The volume per atom, formation energy and minimum optical phonon frequency given below for 8 crystals of three elements were obtained from PET-OMAD-S calculations performed with UPET.

| crystal | volume per atom (Å³) | formation energy (eV/atom) | min. optical phonon at Γ (cm⁻¹) |
|---|---|---|---|
| TiNbC2 (P-6m2) | 12.488 | -0.5377 | 248 |
| MgHfN2 (I4_1/amd) | 11.006 | -1.6127 | 132 |
| TaNbC2 (R-3m) | 10.990 | -0.6643 | 98 |
| Ga4InN5 (R3m) | 12.177 | -0.4407 | 66 |
| ZnIn2Se4 (I-4) | 26.452 | -0.5621 | 65 |
| K2GeAs2 (Ibam) | 30.269 | -0.3841 | 61 |
| Zn4Te3Se (P-43m) | 26.557 | -0.4557 | 53 |
| K3Sb2Cl9 (P321) | 32.158 | -1.3897 | -48 |

On the whole, the minimum optical phonon frequency tends to be lower where the volume per atom is larger. TiNbC2 and TaNbC2 depart from this trend: TiNbC2 has the larger volume per atom (12.488 Å³ against 10.990 Å³), yet its minimum optical phonon frequency is higher (248 cm⁻¹ against 98 cm⁻¹). TiNbC2 shows the highest minimum optical phonon frequency of all entries, 248 cm⁻¹. At the other end of the range lies K3Sb2Cl9, with -48 cm⁻¹.

Any negative phonon frequency in the table should be read as an imaginary one, indicating that the structure is not stable as given.